# Table of mean nearest-neighbour distance and density for crystals of space group P4_2/mmc

I used UPET with PET-OMat-S to calculate the mean nearest-neighbour distance and density of 12 crystals of space group P4_2/mmc, and the table lists the results. The column of mean atomic masses is derived from the formulas alone.

```
crystal  mean nearest-neighbour distance (Å)  density (g/cm³)  mean atomic mass (u)
PdS                                   2.3436             5.95                  69.2
PdPtSi                                2.4814            11.64                 109.9
PdO                                   2.0498             7.91                  61.2
PtSe                                  2.4598            10.24                 137.0
SrLiN                                 2.1964             3.27                  36.2
TlAuPd2                               2.8481            14.22                 153.5
DyNiSb                                2.8023             8.46                 114.3
GaAuPd2                               2.6844            12.53                 119.9
ZrH                                   2.0432             5.85                  46.1
CdO                                   2.2427             6.35                  64.2
ScAuGe                                2.8098             8.08                 104.9
InAuPd2                               2.8102            12.62                 131.2
```

The density ranges from 3.27 g/cm³ for SrLiN to 14.22 g/cm³ for TlAuPd2. A higher density usually goes together with a higher mean atomic mass in this table. The tendency does not hold for PdO and PdS. The density is 7.91 g/cm³ for PdO and 5.95 g/cm³ for PdS, so it is higher for PdO, whereas the mean atomic mass of PdO (61.2 u) is lower than that of PdS (69.2 u). PdS has heavier atoms than PdO but is still less dense, since each atom takes up more room (19.322 Å³ against 12.855 Å³). The density increases steadily along GaAuPd2 12.53 g/cm³, InAuPd2 12.62 g/cm³, TlAuPd2 14.22 g/cm³, where only one element changes, descending one group.